The table below covers 7 crystals of space group Pmm2. The density and volume per atom in it were calculated with WC, using SIESTA 5.4.2. Unlike the other values, the mean atomic mass doesn't come from a calculation. The formula fixes it.

```
crystal      mean atomic mass (u)  density (g/cm³)  volume per atom (Å³)
GaIn3Sb4                   112.65             5.56                  33.6
Zn2Cd2Te3Se                102.17             5.67                  29.9
GaIn3As4                    89.23             5.43                  27.3
Zn3BiP                      87.22             6.66                  21.7
GaIn3P4                     67.26             4.57                  24.5
GaIn3N4                     58.78             6.84                  14.3
Ni4Si3Sn                    54.72             7.14                  12.7
```

Among these crystals, Ni4Si3Sn has the highest density, 7.14 g/cm³, while GaIn3P4 has the lowest, 4.57 g/cm³. There's a tendency here in the other direction. Where the density is higher, the volume per atom is usually smaller.

Not every crystal fits, though. GaIn3Sb4 has a density of 5.56 g/cm³ against 4.57 g/cm³ for GaIn3P4, but its volume per atom, at 33.6 Å³, is larger than the 24.5 Å³ of GaIn3P4. For GaIn3Sb4, the volume per atom is larger than for GaIn3P4, yet the density is higher. Since density is mean atomic mass over volume per atom, the heavier average atom of GaIn3Sb4 (112.65 u compared with 67.26 u) accounts for this. In the series GaIn3N4 6.84 g/cm³, GaIn3P4 4.57 g/cm³, GaIn3As4 5.43 g/cm³, GaIn3Sb4 5.56 g/cm³, one element is swapped for the next one down its group, but the density doesn't follow a steady direction.